## Computed density of states near the Fermi level, volume per atom and lattice parameter c for a set of crystals of space group I4/mmm that contain palladium

The following table reports calculated density of states near the Fermi level, volume per atom and lattice parameter c for 6 crystals of space group I4/mmm that contain palladium, obtained with r2SCAN+SOC in the unnamed plane-wave code. The column for the mean atomic mass contains values derived from the chemical formulae, not from the calculations.

```
crystal   DOS within 0.2 eV of the Fermi level (states/eV per atom)  mean atomic mass (u)  volume per atom (Å³)   c (Å)
Ag3Pd                                                          0.27                 107.5                 16.58   7.973
Au3Pd                                                          0.31                 174.3                 16.69   7.936
Cu3Pd                                                          0.32                  74.3                 12.39   7.205
SrPd2Ge2                                                       0.52                  89.1                 19.89  10.271
PdPt3                                                          1.60                 172.9                 15.16   7.847
Pd3Pt                                                          1.75                 128.6                 14.98   7.808
```

- Among the crystals considered, SrPd2Ge2 has the largest lattice parameter c (10.271 Å), whereas Cu3Pd has the smallest lattice parameter c (7.205 Å).
- A larger lattice parameter c is, for most of the crystals, accompanied by a larger volume per atom.
- This trend is not without exceptions. Ag3Pd has a larger lattice parameter c than Au3Pd (7.973 Å against 7.936 Å), yet its volume per atom is smaller (16.58 Å³ against 16.69 Å³).
- Along the series Cu3Pd 7.205 Å, Ag3Pd 7.973 Å, Au3Pd 7.936 Å, in which a single element is replaced by the next member down its group, the lattice parameter c does not change monotonically.